Collected below are the density and volume per atom of 9 crystals that contain silicon, obtained from r2SCAN calculations carried out with the unnamed code. The column for mean atomic mass stands apart from the others, being derived from the formula rather than calculated.

```
crystal            density (g/cm³)  mean atomic mass (u)  volume per atom (Å³)
Pt4Si3Ge5 (P-43m)             9.80                   102                  17.3
HfTiSiGe (Pm)                 8.24                    82                  16.5
Si2GeSn5 (I-42m)              5.09                    90                  29.5
ZrHfSi2O8 (C2/m)              4.93                    38                  12.7
Si7Ge3Sn4 (R3m)               4.30                    64                  24.5
SiO2 (P4_2/mnm)               4.27                    20                   7.8
Si2GeSn (Pm)                  4.25                    62                  24.2
Si6Ge5C (P31m)                3.97                    45                  19.0
Si3C2 (R-3m)                  3.11                    22                  11.6
```

The highest density in the table, 9.80 g/cm³, belongs to Pt4Si3Ge5, whereas Si3C2 has the lowest, 3.11 g/cm³. Where the density is higher, the mean atomic mass is usually higher too.

Counter to this trend, the density of ZrHfSi2O8 (4.93 g/cm³) is higher than that of Si2GeSn (4.25 g/cm³), and yet the mean atomic mass of ZrHfSi2O8 (38 u) is lower than that of Si2GeSn (62 u). Why Si2GeSn is less dense than ZrHfSi2O8 despite its heavier atoms follows from the volumes per atom, 24.2 Å³ and 12.7 Å³. Density equals mean atomic mass over volume per atom, and the greater volume in Si2GeSn outweighs the greater mass.